**Transverse speed of sound, longitudinal speed of sound and Poisson's ratio for crystals that contain indium**

Below are 13 crystals that contain indium with their transverse speed of sound, longitudinal speed of sound and Poisson's ratio. All values come from PBEsol calculations run in the unnamed code.

\begin{tabular}{lrrrr}
\hline
crystal & structure & transverse speed of sound (km/s) & longitudinal speed of sound (km/s) & Poisson's ratio \\
\hline
Sc2InN3 & I4/mmm & 4.747 & 8.004 & 0.2287 \\
LiInSe2 & I4\_1/amd & 2.314 & 3.906 & 0.2297 \\
AlInAsP & P3m1 & 2.802 & 5.149 & 0.2896 \\
AlInSbAs & P3m1 & 2.316 & 4.264 & 0.2909 \\
Ga2In5Sb7 & R3m & 1.942 & 3.589 & 0.2928 \\
In4BiAs3 & P-43m & 1.903 & 3.591 & 0.3047 \\
In4Sb3P & P-43m & 1.958 & 3.696 & 0.3048 \\
La2ScInO6 & P2\_1/c & 3.249 & 6.202 & 0.3108 \\
TiIn3C3 & P6\_3/mmc & 2.335 & 4.828 & 0.3473 \\
InPd5 & P-62m & 2.150 & 4.665 & 0.3652 \\
Ga7In & I4/mmm & 1.269 & 3.275 & 0.4117 \\
Ga3In5 & Fmmm & 1.081 & 2.908 & 0.4199 \\
InAu2 & I4/mmm & 1.112 & 3.031 & 0.4223 \\
\hline
\end{tabular}

Crystals with a higher Poisson's ratio mostly have a lower transverse speed of sound. La2ScInO6 and LiInSe2 break the pattern. La2ScInO6 has the higher Poisson's ratio, 0.3108 to 0.2297, but its transverse speed of sound is higher, 3.249 km/s to 2.314 km/s. Averaged over the 3 crystals that contain gallium, the Poisson's ratio is 0.3748. For the rest it is 0.3094. Not every crystal listed here is known to be possible to make, and some exist only as calculations.